### Calculated electron affinity, ionisation energy and band gap for films with (11-20) faces

Below are electron affinity, ionisation energy and band gap for 14 films with (11-20) faces. They come from calculations with HSE06, carried out in VASP 6.6.1. All structures had first been relaxed using PBE.

```
crystal           crystal structure    film  electron affinity (eV)  ionisation energy (eV)  band gap (eV)
GaInSb2(11-20)                 P3m1   6.8 Å                   4.189                   5.290           1.10
B2PN(11-20)                     R3m   8.7 Å                   4.170                   5.325           1.15
InCuTe2(11-20)                 P3m1   8.8 Å                   4.154                   5.098           0.94
PbAs2O6(11-20)                P-31m  10.0 Å                   4.049                   8.277           4.23
ZnHgTeSe(11-20)                 R3m   6.6 Å                   3.947                   5.810           1.86
NaBiS2(11-20)                  R-3m   6.1 Å                   3.903                   4.912           1.01
In3SbP2(11-20)                 P3m1   8.7 Å                   3.775                   5.318           1.54
MgZnO2(11-20)                  R-3m   4.6 Å                   3.654                   5.270           1.62
Pb3TeSeS(11-20)                P3m1   8.9 Å                   3.430                   5.182           1.75
GaIn2As3(11-20)                P3m1   4.3 Å                   3.421                   5.574           2.15
AlGaCu2O4(11-20)              P-3m1   7.4 Å                   3.357                   5.652           2.29
CaGa2As2(11-20)                R-3m   8.1 Å                   3.194                   3.933           0.74
Al2PN(11-20)                    R3m   3.4 Å                   2.898                   6.460           3.56
ScGaN2(11-20)                  P3m1   8.5 Å                   2.183                   4.996           2.81
```

In most pairs of crystals, the one with the larger band gap also has the higher ionisation energy. For ScGaN2(11-20) and B2PN(11-20) the order is different: ScGaN2(11-20) has the larger band gap (2.81 eV versus 1.15 eV), while its ionisation energy (4.996 eV) is lower than that of B2PN(11-20) (5.325 eV). The mean band gap is 2.71 eV for the 3 crystals that contain oxygen and 1.69 eV for the rest.